Crystals that contain phosphorus compared by minimum optical phonon frequency and maximum zone-centre phonon frequency without LO shift

The table lists the minimum optical phonon frequency and maximum zone-centre phonon frequency without LO shift of 9 crystals that contain phosphorus, calculated with PET-OMat-S in UPET 0.3.1.

<table>
<tr><th>crystal</th><th>structure</th><th>min. optical phonon at Γ (cm⁻¹)</th><th>max. phonon at Γ, no LO shift (cm⁻¹)</th></tr>
<tr><td>YAl2P</td><td>P6_222</td><td>-149.65</td><td>445.9</td></tr>
<tr><td>CdCuP</td><td>P6_3/mmc</td><td>-53.32</td><td>287.0</td></tr>
<tr><td>Ta2Nb2WP5</td><td>R-3m</td><td>-35.88</td><td>374.8</td></tr>
<tr><td>Ga2In2SbP3</td><td>Cm</td><td>40.63</td><td>331.4</td></tr>
<tr><td>Ga2InAs2P</td><td>P3m1</td><td>44.89</td><td>313.1</td></tr>
<tr><td>Al2In6PN7</td><td>Cm</td><td>47.09</td><td>704.1</td></tr>
<tr><td>Ga2AsP</td><td>Pm</td><td>55.55</td><td>346.9</td></tr>
<tr><td>HfTiSbP</td><td>P6_3mc</td><td>76.18</td><td>380.5</td></tr>
<tr><td>Hf3CoNi2P3</td><td>Amm2</td><td>100.09</td><td>377.3</td></tr>
</table>

Hf3CoNi2P3 and YAl2P mark the two ends of the range in minimum optical phonon frequency, with 100.09 cm⁻¹ and -149.65 cm⁻¹. Across these crystals, the maximum zone-centre phonon frequency without LO shift varies without a clear dependence on the minimum optical phonon frequency.

The table reports imaginary phonon frequencies as negative numbers. Where one appears, the structure is not stable in this form.